### Calculated density, degree of spin polarisation near the Fermi level and volume per atom for crystals of two elements

Listed here are the density, degree of spin polarisation near the Fermi level and volume per atom of 9 crystals of two elements. All values were obtained from PW91 calculations run in GPAW.

| crystal | structure | density (g/cm³) | degree of spin polarisation (%) | volume per atom (Å³) |
|---|---|---|---|---|
| TiCu | CsCl type | 6.304 | 4.03 | 14.67 |
| MnZn | CsCl type | 7.501 | 35.69 | 13.32 |
| MnGa | P4/mmm | 7.674 | 27.61 | 13.49 |
| Fe3Ge | Cu3Au type | 8.225 | 53.65 | 12.12 |
| FeCo | CsCl type | 8.246 | 55.90 | 11.56 |
| FeNi3 | Cu3Au type | 8.660 | 59.09 | 11.12 |
| CoGe | CsCl type | 8.673 | 36.95 | 12.59 |
| Fe3Sn | Fm-3m | 8.728 | 41.98 | 13.61 |
| CuRh | WC type | 10.321 | 15.65 | 13.39 |

Of all entries, FeNi3 has the highest degree of spin polarisation near the Fermi level, at 59.09 %, while TiCu has the lowest degree of spin polarisation near the Fermi level, at 4.03 %. Volume per atom and degree of spin polarisation near the Fermi level run roughly against each other: the crystals with a larger volume per atom mostly have a lower degree of spin polarisation near the Fermi level. Exceptions exist, such as Fe3Sn compared with MnZn. The volume per atom of Fe3Sn (13.61 Å³) is larger than that of MnZn (13.32 Å³), but its degree of spin polarisation near the Fermi level (41.98 %) is higher than 35.69 %. The 4 crystals that contain iron have a mean degree of spin polarisation near the Fermi level of 52.66 %. For the remaining crystals it is 23.99 %.